This table lists the mean nearest-neighbour distance, Poisson's ratio, density and maximum zone-centre phonon frequency without LO shift of 12 crystals of space group P6_3/mmc. All values were calculated with LDA in SIESTA.

<table>
<tr><th>crystal</th><th>mean nearest-neighbour distance (Å)</th><th>Poisson's ratio</th><th>density (g/cm³)</th><th>max. phonon at Γ, no LO shift (cm⁻¹)</th></tr>
<tr><td>BN</td><td>1.45</td><td>0.232</td><td>2.41</td><td>1423</td></tr>
<tr><td>InCuO2</td><td>1.90</td><td>0.398</td><td>6.56</td><td>736</td></tr>
<tr><td>LiTaO2</td><td>2.09</td><td>0.217</td><td>10.00</td><td>707</td></tr>
<tr><td>Si</td><td>2.35</td><td>0.234</td><td>2.34</td><td>515</td></tr>
<tr><td>WS2</td><td>2.39</td><td>0.197</td><td>8.10</td><td>443</td></tr>
<tr><td>WSe2</td><td>2.53</td><td>0.197</td><td>9.55</td><td>307</td></tr>
<tr><td>ScInSe3</td><td>2.62</td><td>0.412</td><td>5.16</td><td>320</td></tr>
<tr><td>HfSe2</td><td>2.66</td><td>0.330</td><td>7.91</td><td>231</td></tr>
<tr><td>MoTe2</td><td>2.71</td><td>0.205</td><td>7.98</td><td>294</td></tr>
<tr><td>WTe2</td><td>2.72</td><td>0.184</td><td>10.01</td><td>244</td></tr>
<tr><td>NaAuSe</td><td>2.76</td><td>0.366</td><td>7.70</td><td>179</td></tr>
<tr><td>Sn</td><td>2.81</td><td>0.276</td><td>5.75</td><td>197</td></tr>
</table>

The density and the Poisson's ratio tend to move in opposite directions in this table. A crystal with a higher density will most often have a lower Poisson's ratio. A few may break the pattern. Not every pair follows the trend. For InCuO2 the density is 6.56 g/cm³ and the Poisson's ratio is 0.398. For Si they are 2.34 g/cm³ and 0.234. So InCuO2 has the higher density, but its Poisson's ratio is higher. Look at one pair: HfSe2 and MoTe2. The density hardly differs (7.91 g/cm³, 7.98 g/cm³). The Poisson's ratio differs a good deal (0.330, 0.205).